## Calculated work function and mean nearest-neighbour distance for films with (100) faces

This table covers 9 films with (100) faces and gives work function and mean nearest-neighbour distance for each. The values come from PBEsol calculations run in VASP 6.6.1.

\begin{tabular}{lrrrr}
\hline
crystal & crystal structure & film & work function (eV) & mean nearest-neighbour distance (Å) \\
\hline
Li3AlGa2O6(100) & C2/m & 8.4 Å & 5.24 & 1.85 \\
Si3GeC2(100) & I-4m2 & 4.9 Å & 4.96 & 1.95 \\
BeAuSb(100) & P6\_3mc & 8.7 Å & 4.64 & 2.38 \\
Hf3Ti2Nb4(100) & – & 7 Å, Nb at the surface & 4.62 & 2.76 \\
ZrSiSe(100) & P4/nmm & 12.6 Å & 4.57 & 2.64 \\
WMo3(100) & C2/m & 4.4 Å & 4.52 & 2.55 \\
PbTe(100) & NiAs type & 6.7 Å & 4.44 & 3.14 \\
InSb(100) & Imm2 & 11.2 Å & 4.20 & 3.03 \\
Sr2AlSnP2(100) & – & 9 Å, Al at the surface & 3.12 & 2.56 \\
\hline
\end{tabular}

Crystals with a larger work function tend to have a smaller mean nearest-neighbour distance. Exceptions exist. Take Hf3Ti2Nb4(100): its work function, 4.62 eV, is larger than that of WMo3(100), 4.52 eV. Yet its mean nearest-neighbour distance, 2.76 Å, is larger than that of WMo3(100), 2.55 Å. The work function of Li3AlGa2O6(100) is the largest here, at 5.24 eV. That of Sr2AlSnP2(100) is the smallest, at 3.12 eV.